Calculations with LDA in VASP give the density, density of states near the Fermi level and volume per atom shown here. The set holds 10 crystals of space group F-43m that contain nickel. The mean atomic mass is not a calculated result. It follows from the formula.

\begin{tabular}{lrrrr}
\hline
crystal & density (g/cm³) & DOS within 0.2 eV of the Fermi level (states/eV per atom) & volume per atom (Å³) & mean atomic mass (u) \\
\hline
HfNi5 & 11.3 & 1.1 & 11.530 & 78.66 \\
ZrNi5 & 9.1 & 1.1 & 11.680 & 64.11 \\
ZrZnNi4 & 9.0 & 0.6 & 12.092 & 65.23 \\
AlNi2Au & 11.3 & 0.6 & 12.494 & 85.33 \\
AlNiWMo & 11.1 & 0.8 & 13.709 & 91.37 \\
CeZrNi4 & 9.4 & 1.5 & 13.712 & 77.69 \\
Ni2AuSn & 12.7 & 0.6 & 14.197 & 108.27 \\
NiCuAgSn & 10.1 & 0.4 & 14.371 & 87.20 \\
NiAg2Sn & 10.4 & 0.4 & 15.644 & 98.29 \\
Ni2AuBi & 13.8 & 0.8 & 15.710 & 130.83 \\
\hline
\end{tabular}

The largest volume per atom belongs to Ni2AuBi (15.710 Å³). The smallest volume per atom belongs to HfNi5 (11.530 Å³). Crystals with a larger volume per atom mostly have a higher mean atomic mass as well. The trend is not strict. One exception is ZrZnNi4 compared with HfNi5. The volume per atom of ZrZnNi4 is larger (12.092 Å³ against 11.530 Å³). Its mean atomic mass, 65.23 u, is still lower than the 78.66 u of HfNi5. By volume per atom, NiAg2Sn and Ni2AuBi are almost equal (15.644 Å³ and 15.710 Å³). By mean atomic mass, they are not: 98.29 u against 130.83 u.